This page collects 10 films that contain gold together with their mean nearest-neighbour distance and minimum direct gap, which we calculated with PBEsol using GPAW.

```
crystal            crystal structure                     film  mean nearest-neighbour distance (Å)  minimum direct gap (eV)
Au2O3(010)                      Fdd2                    9.6 Å                                 1.99                     0.26
Au2S3(010)                      Fdd2                    3.5 Å                                 2.19                     1.93
RbAuS(100)                         –  10 Å, Au at the surface                                 2.65                     1.87
GaAuTe2(11-20)                   R3m                    8.9 Å                                 2.62                     0.64
MgTiAu2Ge2(11-20)                R3m                    4.3 Å                                 2.52                     0.25
Li2AlAuAs2(11-20)                R3m                    4.3 Å                                 2.50                     1.80
In3Au2I5(001)                      –  12 Å, Au at the surface                                 2.90                     1.21
KAuCl2(001)                        –  12 Å, Au at the surface                                 2.67                     1.42
AgAuSe2(010)                       –   8 Å, Ag at the surface                                 2.49                     0.26
Li3AuS2(010)                    Ibam                   11.2 Å                                 2.38                     2.06
```

The largest minimum direct gap in the table belongs to Li3AuS2(010) (2.06 eV), and the smallest to MgTiAu2Ge2(11-20) (0.25 eV). We could not find any clear connection between the minimum direct gap and the mean nearest-neighbour distance in these crystals. Taken as a group, the 3 crystals that contain sulfur have a mean minimum direct gap of 1.95 eV, the others one of 0.83 eV.